### Densities of states near the Fermi level of crystals that contain titanium

Using FLEUR with PBEsol, we obtained the densities of states near the Fermi level of 10 crystals that contain titanium, listed in the table below. No calculation was needed for the mean atomic mass, which follows from the formula.

| crystal | structure | mean atomic mass (u) | DOS within 0.2 eV of the Fermi level (states/eV per atom) |
|---|---|---|---|
| Hf2TiC3 | P-3m1 | 73.5 | 0.15 |
| TiMoSeS | P3m1 | 63.7 | 0.70 |
| TiNb2N3 | I4/mmm | 45.9 | 0.46 |
| Ti2Ag | I4/mmm | 67.9 | 0.70 |
| TiPtSi4 | R-3m | 59.2 | 0.35 |
| TiTaPb2O6 | P4/mmm | 73.9 | 0.29 |
| HfTi2NbN4 | P4mm | 52.9 | 0.40 |
| HfTiSe4 | Cmmm | 90.4 | 0.15 |
| ZrTiN2 | R3m | 41.8 | 0.41 |
| TiMo3 | Cmmm | 83.9 | 0.87 |

Averaged over the 3 crystals that contain hafnium, the density of states near the Fermi level is 0.23 states/eV per atom. The remaining crystals average 0.54 states/eV per atom. Sorting the crystals by density of states near the Fermi level gives no recognizable pattern in the mean atomic mass.